Crystals that contain cobalt: Poisson's ratio, elastic constant C33, elastic constant C13 and shear modulus

What this table holds is the Poisson's ratio, elastic constant C33, elastic constant C13 and shear modulus of 20 crystals that contain cobalt. None of it is measured: every value comes from PET-OMat-S calculations run in UPET.

```
crystal               Poisson's ratio  C33 (GPa)  C13 (GPa)  shear modulus (GPa)
Nb2Co3Ru3 (P-4m2)                0.31     313.34     189.16                101.3
MnCoB2 (I-4m2)                   0.28     545.14     178.88                144.5
Co4Ni3W (P-4m2)                  0.29     291.14     167.27                100.9
Al2CoNi5 (I4/mmm)                0.31     246.59     151.55                 77.6
CoNiRu (I4mm)                    0.25     249.66     144.80                111.5
MnFe4CoPt2 (P-6m2)               0.38     369.20     141.64                 57.4
CoNiPt2 (P3m1)                   0.35     317.08     141.51                 69.4
TiNb3Co8 (P-4m2)                 0.27     319.28     139.95                108.7
Al6Co3PtRu2 (P4/mmm)             0.29     295.65     132.88                 88.1
Co2Cu2N (P4/mmm)                 0.33     286.56     123.85                 64.1
Co2NiPt (I4/mmm)                 0.26     245.74     112.96                 94.4
Co2Ni6Si3Ge (P3m1)               0.37     310.79     112.15                 55.3
TiCo6Si2Ge4 (P-6m2)              0.25     435.24     104.03                107.3
CoNi2Ge6 (I4/mmm)                0.38     169.59      92.99                 31.4
Co3Cu (P-6m2)                    0.31     312.95      91.90                 76.2
ZnCo (NiAs type)                 0.34     232.13      86.53                 48.4
CoCuPdSn (P3m1)                  0.44     155.38      75.89                 12.2
Co6NiPt (P-6m2)                  0.25     330.44      72.91                 93.0
In2Co (P4/mmm)                   0.29     164.60      59.96                 42.8
Y2CoAg (P4/mmm)                  0.31      98.17      52.38                 31.7
```

- If you run down the column, Nb2Co3Ru3 has the highest elastic constant C13 at 189.16 GPa, and Y2CoAg has the lowest at 52.38 GPa.
- There is a tendency here: where the shear modulus is higher, the elastic constant C13 is usually higher too.
- An exception is TiCo6Si2Ge4: its shear modulus is higher than that of MnFe4CoPt2 (107.3 GPa against 57.4 GPa), yet its elastic constant C13 is lower (104.03 GPa against 141.64 GPa).
- For Al2CoNi5 and Co3Cu the shear modulus barely differs (77.6 GPa, 76.2 GPa), whereas the elastic constant C13 clearly does (151.55 GPa, 91.90 GPa).